## Crystals of two elements and their effective hole masses

We look at the effective hole masses of 8 crystals of two elements. The numbers are calculated, not measured. The method is rSCAN, and the program is VASP 6.6.1. The atomic positions and cells had already been relaxed with PBEsol. The column for mean atomic mass comes from the chemical formula alone.

| crystal | mean atomic mass (u) | hole mass (mₑ) |
|---|---|---|
| PbCl2 (Pnma) | 93 | 1.6 |
| SiC (R3m) | 20 | 0.6 |
| Lu2S3 (R-3c) | 89 | 0.5 |
| SnC (P6_3mc) | 65 | 0.2 |
| Si7Ge (Amm2) | 34 | 0.2 |
| SiGe (R3m) | 50 | 0.2 |
| Si5Sn (I-4m2) | 43 | 0.2 |
| SiSn (R3m) | 73 | 0.1 |

The largest effective hole mass in the table is that of PbCl2. The smallest is that of SiSn. The effective hole mass does not follow the mean atomic mass in any clear way. Neither rises nor falls with the other. The 5 crystals that contain silicon have a mean effective hole mass of 0.3 mₑ. The others have a mean of 0.8 mₑ.